### Lattice parameter a and maximum zone-centre phonon frequency without LO shift in crystals with the spinel structure that contain sulfur

The table holds calculated lattice parameter a and maximum zone-centre phonon frequency without LO shift. It covers 8 crystals with the spinel structure that contain sulfur. The calculations used PBEsol in Quantum ESPRESSO.

| crystal | a (Å) | max. phonon at Γ, no LO shift (cm⁻¹) |
|---|---|---|
| Cr2CdS4 | 10.16 | 380.61 |
| La2MgS4 | 11.54 | 294.06 |
| Al2CdS4 | 10.25 | 432.82 |
| In2CdS4 | 10.84 | 352.27 |
| MnCr2S4 | 9.97 | 356.45 |
| Ga2CdS4 | 10.36 | 392.40 |
| MgIn2S4 | 10.75 | 345.67 |
| MgSc2S4 | 10.57 | 363.62 |

The highest maximum zone-centre phonon frequency without LO shift belongs to Al2CdS4, at 432.82 cm⁻¹. The lowest maximum zone-centre phonon frequency without LO shift belongs to La2MgS4, at 294.06 cm⁻¹. In most cases a higher maximum zone-centre phonon frequency without LO shift goes with a smaller lattice parameter a. This is a tendency, not a law. Not every pair fits. For Ga2CdS4 the maximum zone-centre phonon frequency without LO shift is 392.40 cm⁻¹ and the lattice parameter a is 10.36 Å. For MnCr2S4 they are 356.45 cm⁻¹ and 9.97 Å. The lattice parameter a of Ga2CdS4 is larger, although its maximum zone-centre phonon frequency without LO shift is higher.